### Films with (10-10) faces and their work function and density of states near the Fermi level

Here we collect the work function and density of states near the Fermi level of 18 films with (10-10) faces. The values come from calculations with LDA, run in CP2K 2026.2. These calculations start from structures relaxed beforehand with PBE.

| crystal | crystal structure | film | work function (eV) | DOS within 0.2 eV of the Fermi level (states/eV per atom) |
|---|---|---|---|---|
| Ni(10-10) | hcp | 4.3 Å | 5.2 | 2.119 |
| VMoN2(10-10) | P6_3/mmc | 4.8 Å | 5.1 | 0.574 |
| CrSb(10-10) | NiAs type | 10.4 Å | 5.0 | 0.465 |
| V3CN2(10-10) | P-3m1 | 5.1 Å | 4.7 | 0.625 |
| CrGeTe2(10-10) | P-3m1 | 7.2 Å | 4.5 | 0.319 |
| Zr2CN(10-10) | R-3m | 4.7 Å | 4.4 | 0.557 |
| FeGe(10-10) | P6/mmm | 5.7 Å | 4.3 | 0.698 |
| V2AlC(10-10) | P6_3/mmc | 7.6 Å | 4.2 | 0.936 |
| TiAl3Ni2(10-10) | P-3m1 | 9.7 Å | 4.2 | 0.727 |
| Ti3CN2(10-10) | P-3m1 | 7.9 Å | 4.1 | 0.413 |
| TiAlC2(10-10) | R-3m | 5.3 Å | 4.0 | 0.393 |
| TiCoSi(10-10) | P-62m | 20.9 Å | 4.0 | 0.886 |
| Sc2Pb(10-10) | P6_3/mmc | 4.4 Å | 4.0 | 1.566 |
| Zr2CO(10-10) | R-3m | 3.8 Å | 3.6 | 0.600 |
| ZrN(10-10) | NiAs type | 11.1 Å | 3.6 | 0.402 |
| TiO(10-10) | P-62m | 11.6 Å | 3.6 | 0.633 |
| Ti2O(10-10) | CdI2 type | 5.2 Å | 3.4 | 1.659 |
| LaZnNi(10-10) | P-62m | 6.3 Å | 3.0 | 0.909 |

The lowest density of states near the Fermi level belongs to CrGeTe2(10-10) (0.319 states/eV per atom). The highest belongs to Ni(10-10) (2.119 states/eV per atom). There is no clear trend between the work function and the density of states near the Fermi level among these crystals. We can split the table in two. The 3 crystals that contain nickel average 1.252 states/eV per atom in density of states near the Fermi level. The others average 0.715 states/eV per atom.